Quantum ESPRESSO 7.5 was used to calculate mean nearest-neighbour distance, electron affinity, minimum direct gap and ionisation energy at the PBE level for 16 films that contain hafnium, and the table reports the values obtained.

| crystal | crystal structure | film | mean nearest-neighbour distance (Å) | electron affinity (eV) | minimum direct gap (eV) | ionisation energy (eV) |
|---|---|---|---|---|---|---|
| SrHfCO(11-20) | R3m | 6.9 Å | 2.1981 | 2.05 | 0.9 | 2.86 |
| Li2HfN2(10-11) | P-3m1 | 10.0 Å | 1.9843 | 2.25 | 1.3 | 3.44 |
| Ba2HfO4(001) | I4/mmm | 20.4 Å | 2.2725 | 0.93 | 2.9 | 3.71 |
| BaHfBiSb(11-20) | R3m | 4.4 Å | 3.0113 | 3.19 | 0.8 | 3.99 |
| Y2HfO5(001) | Cmcm | 5.4 Å | 2.0745 | 1.52 | 2.8 | 4.04 |
| HfAlN2F(11-20) | P-6m2 | 11.6 Å | 1.8763 | 3.46 | 0.6 | 4.05 |
| HfAl2PbO6(11-20) | P-3m1 | 7.0 Å | 1.9093 | 2.88 | 1.8 | 4.67 |
| MgHf2IN3(110) | P4/mmm | 6.7 Å | 2.3072 | 4.32 | 0.5 | 4.85 |
| HfO2(001) | I4_1/amd | 5.3 Å | 2.0607 | 2.05 | 4.0 | 5.87 |
| ZrHfO4(001) | P2_1/c | 8.1 Å | 2.0260 | 2.97 | 3.3 | 6.31 |
| HfSnO4(001) | P2_1/c | 10.8 Å | 2.0239 | 4.46 | 2.2 | 6.68 |
| HfSiO4(010) | Cmmm | 9.8 Å | 1.8695 | 5.56 | 1.2 | 6.76 |
| MgHf2O5(010) | Cmcm | 10.3 Å | 1.9913 | 3.55 | 3.5 | 7.07 |
| HfGeO4(010) | Cmmm | 6.7 Å | 1.9242 | 5.40 | 2.0 | 7.44 |
| Li2HfF6(11-20) | P-31m | 10.1 Å | 1.9301 | 2.83 | 4.8 | 7.61 |
| HfTiO4(001) | C2/m | 13.0 Å | 1.9024 | 5.34 | 3.1 | 8.43 |

The largest value of ionisation energy is found for HfTiO4(001), the smallest for SrHfCO(11-20). The two values are 8.43 eV and 2.86 eV. Crystals with a higher ionisation energy mostly have a larger electron affinity as well. Li2HfF6(11-20) and MgHf2IN3(110) deviate from this tendency. Li2HfF6(11-20) has the higher ionisation energy of the two (7.61 eV against 4.85 eV), yet its electron affinity is smaller than that of MgHf2IN3(110) (2.83 eV against 4.32 eV). The ionisation energy is almost equal for Y2HfO5(001) (4.04 eV) and HfAlN2F(11-20) (4.05 eV). The electron affinity, however, differs clearly: 1.52 eV against 3.46 eV. The 3 crystals that contain nitrogen have a mean ionisation energy of 4.11 eV. The others have a mean of 5.80 eV.